# Work function and density of states near the Fermi level in a set of films with (010) faces

In the following table I have gathered the work function and density of states near the Fermi level of 11 films with (010) faces, which were obtained from optB86b-vdW calculations carried out in VASP. The crystal structures used here had already been relaxed with PBE before these calculations were carried out.

```
crystal           crystal structure                     film  work function (eV)  DOS within 0.2 eV of the Fermi level (states/eV per atom)
PdSe2(010)                     Pa-3                   12.5 Å               5.105                                                      0.461
InSb(010)                      Pmmn                    6.1 Å               5.036                                                      0.704
TaVP2(010)                     Imm2                    9.9 Å               4.933                                                      0.614
TiPtSi2(010)                 Pmc2_1                   19.9 Å               4.878                                                      0.572
Ni2SiGe(010)                 P2_1/m                    6.8 Å               4.783                                                      0.448
TiTaSiGe(010)                    Cm                    5.4 Å               4.448                                                      0.842
GeSn(010)                      Fmmm                   10.9 Å               4.351                                                      0.517
HfMo(010)                      Cmmm                    9.8 Å               4.256                                                      1.136
Ba5LaAl4Si4(010)                  –  10 Å, La at the surface               3.171                                                      0.734
Ba3Al2Si2(010)                    –  10 Å, Ba at the surface               2.940                                                      0.738
ZrTiN2(010)                    Pmmn                    6.7 Å               2.779                                                      0.399
```

The work function does not follow the density of states near the Fermi level in any obvious pattern across this set of crystals.